## Change in volume per atom, substitution energy and distance to the site's neighbours of point defects in crystals that contain indium

Calculated values of change in volume per atom, substitution energy and distance to the site's neighbours are given for 19 point defects in crystals that contain indium. The calculations used MACE-MPA-0 in MACE 0.3.16.

```
crystal,crystal structure,defect,change in volume (%),substitution energy (eV),mean distance to neighbours (Å)
In2AsP,R3m,"Ga-doped, cell of 28 atoms",-1.5,-0.261,2.49
InNi3Sn2,P6/mmm,"Ga-doped, cell of 36 atoms",-0.8,-0.145,2.56
GaInAsP,P3m1,"Si-doped, cell of 36 atoms",-0.7,0.848,2.44
InSb,zinc blende,"Mg-doped, cell of 32 atoms",-0.5,-0.281,2.82
ThInNi,P-62m,"Mg-doped, cell of 27 atoms",-0.2,0.569,3.11
Al3GaIn2N6,P3m1,"Zn-doped, cell of 48 atoms",-0.1,1.270,2.05
AlIn2SbAs2,P3m1,"Sn-doped, −1.6% biaxial strain in the (0001) plane, cell of 24 atoms",0.2,0.371,2.76
InGaZnO4,R3m,"N-doped, cell of 28 atoms",0.2,4.086,2.11
Sc4AlInN6,C2,"C-doped, cell of 48 atoms",0.6,2.991,2.24
ScAl2InO6,R3,"Y-doped, cell of 40 atoms",0.7,0.122,2.30
Ga5InN6,P3m1,"O-doped, cell of 36 atoms",0.7,-2.014,2.08
ScAlIn2O6,R3,"Ga-doped, cell of 40 atoms",0.9,2.799,2.03
In2S3,R-3c,"As-doped, cell of 30 atoms",1.0,1.405,2.68
Ga2InN3,P3m1,"Pb-doped, cell of 36 atoms",1.1,1.951,2.22
In2Ag,I4/mcm,"Cd-doped, cell of 24 atoms",1.6,0.235,3.04
Y6ScInN8,C2/m,"Ba-doped, cell of 32 atoms",3.4,5.048,2.65
Sc2AlInN4,C2/m,"Pb-doped, cell of 32 atoms",3.5,6.999,2.41
ScAl2InN4,Pm,"Ge-doped, cell of 32 atoms",5.4,3.934,2.42
Sc5InN6,Cmmm,"Ge-doped, cell of 24 atoms",6.9,5.588,2.48
```

The change in volume per atom of Ge-doped Sc5InN6 is the largest in the table, at 6.9 %, and that of Ga-doped In2AsP the smallest, at -1.5 %. As a tendency, a larger change in volume per atom goes with a higher substitution energy. Compare O-doped Ga5InN6 with Si-doped GaInAsP: the change in volume per atom is 0.7 % against -0.7 %, so larger for O-doped Ga5InN6, while the substitution energy of O-doped Ga5InN6 is lower, -2.014 eV against 0.848 eV. Of the entries, 7 contain scandium. Their mean change in volume per atom is 3.1 %, compared with 0.1 % for the others. Energies are given for neutral defects, taking the pure elements as the source and sink of atoms.